Crystals that contain aluminium compared by minimum direct gaps

Using the unnamed code and HSE06, I worked out the minimum direct gaps of 17 crystals that contain aluminium. The results are gathered in the table. All structures were first relaxed with r2SCAN, and the calculations start from those. I include the mean atomic mass for reference. It depends only on the formula.

```
crystal	minimum direct gap (eV)	mean atomic mass (u)
AlIn7N8 (Cm)	1.11	58.9
AlAuSe2 (I-42d)	1.15	95.5
Al2In3As5 (I-4m2)	1.17	77.3
Al5CuSe8 (F-43m)	1.68	59.3
AlIn2AsP2 (P3m1)	1.80	65.6
AlGa3As2P2 (R3m)	2.00	56.0
InAlN2 (P-4m2)	2.25	42.5
Sc4Al3N7 (C2/m)	2.35	25.6
YAlGa2N4 (R3m)	2.53	38.9
Al7As6P (R3m)	2.85	47.8
AlAs (zinc blende)	2.88	51.0
Al2CO (P-6m2)	3.02	20.5
CaAlNO (Pmc2_1)	3.58	24.3
LuSc2AlO6 (P-6m2)	5.27	38.8
ScAlO3 (R-3c)	5.78	24.0
Al2O3 (R3m)	6.04	20.4
LaYAl2O6 (R32)	6.19	37.8
```

As a rule of thumb, the mean atomic mass and the minimum direct gap pull in opposite directions here: where the mean atomic mass is higher, the minimum direct gap tends to be smaller. The rule does not hold for LaYAl2O6 compared with Al2CO. Its mean atomic mass is higher (37.8 u versus 20.5 u), but its minimum direct gap is larger (6.19 eV versus 3.02 eV). Likewise, AlAs has a higher mean atomic mass than Sc4Al3N7 (51.0 u and 25.6 u), while the minimum direct gap of AlAs, 2.88 eV, is larger than the 2.35 eV of Sc4Al3N7. If I sort the table by minimum direct gap, LaYAl2O6 comes out on top at 6.19 eV and AlIn7N8 at the bottom at 1.11 eV.